## Calculated maximum gap near the Fermi level and maximum shift of a host atom of nitrogen vacancies

Calculations with r2SCAN, run in VASP 6.6.1, provide the maximum gap near the Fermi level and maximum shift of a host atom of the 7 nitrogen vacancies below.

| crystal | crystal structure | defect | max. gap near the Fermi level (eV) | max. shift of a host atom (Å) |
|---|---|---|---|---|
| Sc5InN6 | P-3m1 | N vacancy (site 1 of 3), cell of 47 atoms | 0.2 | 0.079 |
| YSc5N6 | P2/m | N vacancy (site 4 of 4), cell of 23 atoms | 0.4 | 0.082 |
| Sc3AlN4 | R-3m | N vacancy (next to 3 Al and 3 Sc), cell of 31 atoms | 0.4 | 0.096 |
| Si2Ge3SnN8 | Pm | N vacancy (site 1 of 8), cell of 27 atoms | 0.7 | 0.608 |
| Hf3N4 | I-43d | N vacancy, cell of 27 atoms | 1.0 | 0.107 |
| Y2Sc2InN5 | R-3m | N vacancy (next to 6 Sc), cell of 29 atoms | 1.0 | 0.122 |
| Ga4InN5 | I-4 | N vacancy (next to 3 Ga and 1 In), cell of 29 atoms | 2.2 | 0.311 |

The maximum gap near the Fermi level ranges from 0.2 eV for the N vacancy in Sc5InN6 to 2.2 eV for the N vacancy in Ga4InN5. As a rule, the maximum gap near the Fermi level is larger where the maximum shift of a host atom is larger, with some exceptions. One exception involves the N vacancy in Si2Ge3SnN8 and the N vacancy in Hf3N4. The maximum shift of a host atom of the N vacancy in Si2Ge3SnN8 (0.608 Å) exceeds that of the N vacancy in Hf3N4 (0.107 Å), while its maximum gap near the Fermi level (0.7 eV) is smaller than that of the N vacancy in Hf3N4 (1.0 eV). The 4 crystals that contain scandium have a mean maximum gap near the Fermi level of 0.5 eV, the others a mean of 1.3 eV.